The maximum gap near the Fermi level and distance to the site's neighbours of magnesium-doped crystals that contain oxygen

For this part of the work we calculated the maximum gap near the Fermi level and distance to the site's neighbours of 15 magnesium-doped crystals that contain oxygen, using r2SCAN as implemented in VASP, and the results are collected in the table below.

| crystal | crystal structure | defect | max. gap near the Fermi level (eV) | mean distance to neighbours (Å) |
|---|---|---|---|---|
| SrCO3 | R-3c | Mg-doped, cell of 40 atoms | 5.0 | 2.1570 |
| Ca2SiCO6 | R32 | Mg-doped, cell of 40 atoms | 4.5 | 2.1682 |
| YTaO4 | C2/c | Mg-doped, cell of 24 atoms | 4.4 | 2.3569 |
| HfO2 | Pca2_1 | Mg-doped, cell of 24 atoms | 4.2 | 2.1769 |
| LiTaO3 | R3c | Mg-doped, cell of 40 atoms | 4.1 | 2.1054 |
| Li2ZrTeO6 | R3 | Mg-doped, cell of 40 atoms | 2.8 | 2.0275 |
| SrTiO3 | cubic perovskite | Mg-doped, cell of 35 atoms | 2.6 | 2.0303 |
| NaHO | P2_1/m | Mg-doped, cell of 24 atoms | 2.4 | 2.4328 |
| ZnSnO3 | R32 | Mg-doped, cell of 40 atoms | 2.0 | 2.1148 |
| LiVPO5 | Pnma | Mg-doped, cell of 32 atoms | 1.3 | 2.0731 |
| Na3AgO2 | Ibam | Mg-doped, cell of 24 atoms | 1.3 | 2.0725 |
| VAg3O4 | C2/c | Mg-doped, cell of 32 atoms | 0.9 | 2.0136 |
| Zn2Co3O8 | P6_3mc | Mg-doped, cell of 26 atoms | 0.5 | 1.9254 |
| TiVO3 | R3c | Mg-doped, cell of 40 atoms | 0.5 | 2.0714 |
| ZnCd3O4 | P-43m | Mg-doped, cell of 32 atoms | 0.3 | 1.9767 |

Among these crystals, Mg-doped NaHO has the largest distance to the site's neighbours, at 2.4328 Å, while Mg-doped Zn2Co3O8 has the smallest, at 1.9254 Å. In most cases, the crystals whose distance to the site's neighbours is larger are also those whose maximum gap near the Fermi level is larger. Against this trend, Mg-doped NaHO combines a larger distance to the site's neighbours than Mg-doped SrCO3 (2.4328 Å versus 2.1570 Å) with a maximum gap near the Fermi level that is smaller (2.4 eV versus 5.0 eV).